Crystals that contain tin: elastic constant C11, bulk modulus and Debye temperature

The table below lists the elastic constant C11, bulk modulus and Debye temperature of 16 crystals that contain tin, all calculated with LDA in CP2K.

| crystal | structure | C11 (GPa) | bulk modulus (GPa) | elastic Debye temperature (K) |
|---|---|---|---|---|
| SnC | zinc blende | 237 | 145.1 | 510.0 |
| Si2SnC | I-42d | 210 | 120.7 | 536.2 |
| Si4GeSn | I-4m2 | 164 | 81.7 | 447.5 |
| Si3Sn | R-3m | 154 | 79.3 | 429.4 |
| Si7Sn3 | R3m | 148 | 75.7 | 412.4 |
| Si5Sn3 | P-4m2 | 142 | 72.4 | 378.6 |
| YSn3 | Cu3Au type | 85 | 69.2 | 197.8 |
| GeSnSe2 | P4/mmm | 118 | 63.4 | 302.4 |
| Si3Sn5 | P-43m | 97 | 59.8 | 297.4 |
| SnPb2Te2S | P-3m1 | 96 | 53.6 | 220.4 |
| CaSn3 | Cu3Au type | 77 | 52.8 | 218.6 |
| La3Sn | Cu3Au type | 75 | 51.0 | 201.5 |
| Ge2SnTe2Se | P3m1 | 104 | 45.1 | 237.4 |
| Sn3P4 | P6_3/m | 61 | 44.5 | 209.4 |
| RbKSn2O3 | R-3m | 97 | 36.7 | 263.4 |
| Ca2Sn | antifluorite | 71 | 35.1 | 268.7 |

In general, the Debye temperature and the elastic constant C11 go up together, although not in every case. This does not hold for Ca2Sn and YSn3, though: the Debye temperature of Ca2Sn is higher (268.7 K compared with 197.8 K), yet its elastic constant C11 is lower than that of YSn3 (71 GPa compared with 85 GPa). The 6 crystals that contain silicon have a mean Debye temperature of 416.9 K, compared with 263.0 K for the others. Whether all of these crystals can be made is not something these calculations answer, and a few exist only on paper.